### Calculated maximum atomic spin moment and maximum gap near the Fermi level for lithium interstitials

The table below lists the maximum atomic spin moment and maximum gap near the Fermi level of 7 lithium interstitials, all calculated with PBEsol in VASP.

```
crystal    crystal structure                             defect  max. spin moment of an atom (μB)  max. gap near the Fermi level (eV)
ZrHfSi2O8              I-4m2  Li interstitial, cell of 37 atoms                              0.30                               4.773
Y2O3                    Ia-3  Li interstitial, cell of 41 atoms                              0.06                               3.729
La5YO9                    Cm  Li interstitial, cell of 31 atoms                              0.07                               3.200
C                       C2/m  Li interstitial, cell of 33 atoms                              0.23                               1.628
Na2AlNiF7               Imma  Li interstitial, cell of 45 atoms                              1.55                               1.285
LiO                 P6_3/mmc  Li interstitial, cell of 33 atoms                              0.38                               0.945
MnO                     R-3m  Li interstitial, cell of 29 atoms                              4.21                               0.604
```

The largest maximum gap near the Fermi level belongs to the Li interstitial in ZrHfSi2O8 (4.773 eV). The smallest maximum gap near the Fermi level belongs to the Li interstitial in MnO (0.604 eV). As a rule of thumb for this table, the maximum atomic spin moment is smaller in crystals whose maximum gap near the Fermi level is larger. Not every pair fits. The Li interstitial in ZrHfSi2O8 has a maximum gap near the Fermi level of 4.773 eV and the Li interstitial in La5YO9 one of 3.200 eV, so the maximum gap near the Fermi level of the Li interstitial in ZrHfSi2O8 is larger, but the maximum atomic spin moment of the Li interstitial in ZrHfSi2O8 is larger: 0.30 μB, compared with 0.07 μB for the Li interstitial in La5YO9.